# Survey of crystals of space group P2/m that contain oxygen with respect to band gap and effective electron mass

This section reports calculated band gap and effective electron mass for 7 crystals of space group P2/m that contain oxygen. All values were obtained with mBJ as implemented in VASP 6.6.1. The geometries were taken from an earlier relaxation carried out with r2SCAN.

| crystal | band gap (eV) | electron mass (mₑ) |
|---|---|---|
| MgZn4CdO6 | 2.5 | 0.308 |
| Ca4SnPbO8 | 3.2 | 0.744 |
| Cd4SiSnO8 | 2.5 | 0.294 |
| ZrHf3O8 | 4.8 | 1.314 |
| Cd4SiGeO8 | 2.7 | 0.293 |
| Mg7ZnO8 | 5.7 | 0.436 |
| HfCd4SiO8 | 3.0 | 0.336 |

- Dividing the table into the 4 crystals that contain cadmium and the remainder gives mean band gaps of 2.7 eV and 4.6 eV, respectively.
- A larger band gap mostly goes together with a larger effective electron mass in this table.
- Not every pair follows the trend, however. Cd4SiGeO8 has a larger band gap than MgZn4CdO6, with 2.7 eV compared with 2.5 eV, but its effective electron mass of 0.293 mₑ is smaller than the 0.308 mₑ of MgZn4CdO6.